Below are gap between filled and empty levels and maximum atomic spin moment of 9 point defects in crystals that contain oxygen, calculated with HSE06@PBE using GPAW. All structures had been relaxed with PBE before these runs.

```
crystal      crystal structure                                                            defect  gap between filled and empty levels (eV)  max. spin moment of an atom (μB)
SiGe2PbO8                   C2                                                           6.25% N                                      2.85                             0.339
SiO2                    rutile  P-doped, +1% biaxial strain in the (001) plane, cell of 24 atoms                                      2.12                             0.339
BiSbO4                    C2/c                                                          16.7% Pb                                      0.89                             0.189
TaNbAl2N4O2                 P1                                                             25% C                                      2.14                             0.210
GeO2                  P4_32_12                                      Ge vacancy, cell of 23 atoms                                      2.35                             0.584
ZnCdW2O8                    P2                                                           12.5% N                                      2.23                             0.270
MgZnO2                   P-4m2                                         N-doped, cell of 32 atoms                                      1.90                             0.250
Ta2O5                     Cmmm                                        Mo-doped, cell of 28 atoms                                      1.81                             0.773
KBe2BO3F2                  R32                                        Ge-doped, cell of 36 atoms                                      2.27                             0.200
```

Here the maximum atomic spin moment and the gap between filled and empty levels look unrelated. At 0.773 μB, the maximum atomic spin moment of Mo-doped Ta2O5 is the largest here. The maximum atomic spin moment of BiSbO4 with 16.7% Pb, 0.189 μB, is the smallest.